### Calculated isotopically pure lattice thermal conductivity at 300 K, effective electron mass and shear modulus for crystals that contain cobalt

Here are 6 crystals that contain cobalt. For each I give the isotopically pure lattice thermal conductivity at 300 K, effective electron mass and shear modulus as I calculated them at the PBEsol level with VASP.

| crystal | lattice thermal conductivity at 300 K, single isotopes (W/(m K)) | electron mass (mₑ) | shear modulus (GPa) |
|---|---|---|---|
| ZrCoBi | 17.7 | 1.612 | 69.4 |
| TiCoSb | 25.3 | 2.028 | 81.8 |
| TaCoSn | 21.8 | 1.202 | 92.7 |
| TiCoBi | 25.1 | 2.042 | 59.8 |
| TiCoAs | 33.8 | 2.746 | 97.3 |
| ZrCoSb | 25.0 | 1.674 | 84.9 |

The spread in effective electron mass is set by TiCoAs, at 2.746 mₑ, and TaCoSn, at 1.202 mₑ. There is a loose tendency for crystals with a higher isotopically pure lattice thermal conductivity at 300 K to have a larger effective electron mass too. TiCoSb and TiCoBi don't fit the trend. Although TiCoSb has the higher isotopically pure lattice thermal conductivity at 300 K (25.3 W/(m K) versus 25.1 W/(m K)), its effective electron mass is smaller: 2.028 mₑ against 2.042 mₑ. When only one element is replaced by the next one down its group, the effective electron mass goes up and down: TiCoAs 2.746 mₑ, TiCoSb 2.028 mₑ, TiCoBi 2.042 mₑ.